For 14 bismuth-doped crystals, the table lists maximum atomic spin moment, gap between filled and empty levels, substitution energy and change in volume per atom. These are calculated values, obtained with HSE06 in the unnamed plane-wave code.

| crystal | crystal structure | defect | max. spin moment of an atom (μB) | gap between filled and empty levels (eV) | substitution energy (eV) | change in volume (%) |
|---|---|---|---|---|---|---|
| MgSiO3 | C2/c | Bi-doped, cell of 40 atoms | 0.24 | 1.562 | 8.179 | 5.96 |
| GeO2 | P3_121 | Bi-doped, cell of 27 atoms | 0.25 | 1.351 | 3.919 | 5.41 |
| SiO2 | C2/c | Bi-doped, cell of 24 atoms | 0.24 | 1.565 | 8.065 | 4.86 |
| Sr2SnO4 | Cmce | Bi-doped, cell of 28 atoms | 0.21 | 0.953 | 3.424 | 4.01 |
| MgGeN2 | Pna2_1 | Bi-doped, cell of 32 atoms | 0.25 | 0.957 | 4.620 | 3.95 |
| Mg2SiO4 | P-3m1 | Bi-doped, cell of 42 atoms | 0.29 | 1.606 | 8.466 | 3.77 |
| SiS2 | I-42d | Bi-doped, cell of 48 atoms | 0.14 | 0.786 | 2.901 | 3.06 |
| ZnTe | wurtzite | Bi-doped, cell of 36 atoms | 0.30 | 0.000 | 3.024 | 2.65 |
| In2Ge2O7 | C2/m | Bi-doped, cell of 33 atoms | 0.26 | 1.157 | 4.466 | 2.45 |
| MgSe | wurtzite | Bi-doped, cell of 48 atoms | 0.37 | 1.255 | 3.913 | 1.85 |
| Ta2VO6 | P4_2/mnm | Bi-doped, cell of 36 atoms | 2.33 | 1.172 | 5.767 | 1.77 |
| MgTe | R3m | Bi-doped, cell of 42 atoms | 0.32 | 0.858 | 2.885 | 0.63 |
| Ga2TeS2 | I4_1md | Bi-doped, cell of 40 atoms | 0.36 | 1.568 | 1.306 | 0.14 |
| Ga2TeSe2 | I4_1md | Bi-doped, cell of 30 atoms | 0.36 | 1.308 | 1.301 | 0.12 |

The substitution energy ranges from 1.301 eV for Bi-doped Ga2TeSe2 up to 8.466 eV for Bi-doped Mg2SiO4. The table suggests that the change in volume per atom tends to be larger in crystals whose substitution energy is higher, at least as a rule.

There are exceptions, such as Bi-doped Ta2VO6 compared with Bi-doped Sr2SnO4. The substitution energy is higher for Bi-doped Ta2VO6, at 5.767 eV rather than 3.424 eV, and yet the change in volume per atom is smaller, at 1.77 % rather than 4.01 %. Compare Bi-doped GeO2 and Bi-doped MgSe: nearly equal in substitution energy (3.919 eV, 3.913 eV), yet clearly apart in change in volume per atom (5.41 %, 1.85 %). All defects here are neutral, with energies given for exchange of atoms with the pure elements.